# Calculated longitudinal speed of sound, elastic constant C44, Poisson's ratio and volume per atom of crystals of space group Pm-3m

Listed here are 9 crystals of space group Pm-3m together with their longitudinal speed of sound, elastic constant C44, Poisson's ratio and volume per atom. All values were obtained from PET-OMat-S calculations carried out in UPET 0.3.1.

```
crystal   longitudinal speed of sound (km/s)  C44 (GPa)  Poisson's ratio  volume per atom (Å³)
Sc3TlC                                  5.72       80.2            0.167                18.911
Y3TlC                                   4.89       60.7            0.171                23.813
Hf4CN3                                  5.88      131.6            0.241                11.881
EuB6                                    7.25       46.3            0.253                10.284
V4CN3                                   9.19      127.1            0.280                 8.838
La3MnBr3                                3.57       13.7            0.287                31.908
Bi                                      2.64       10.1            0.321                35.257
Mn4P                                    3.94        1.3            0.352                16.996
ZnNi3C                                  6.02       40.9            0.354                10.643
```

Crystals with a higher elastic constant C44 generally have a lower Poisson's ratio. Against this tendency, the Poisson's ratio of Hf4CN3 is higher than that of Sc3TlC, 0.241 as opposed to 0.167, even though Hf4CN3 has the higher elastic constant C44 of the two (131.6 GPa as opposed to 80.2 GPa).

At 0.354, ZnNi3C has the highest Poisson's ratio in the table, and Sc3TlC, at 0.167, has the lowest. A mean Poisson's ratio of 0.243 is found for the 5 crystals that contain carbon, against 0.303 for all others in the table.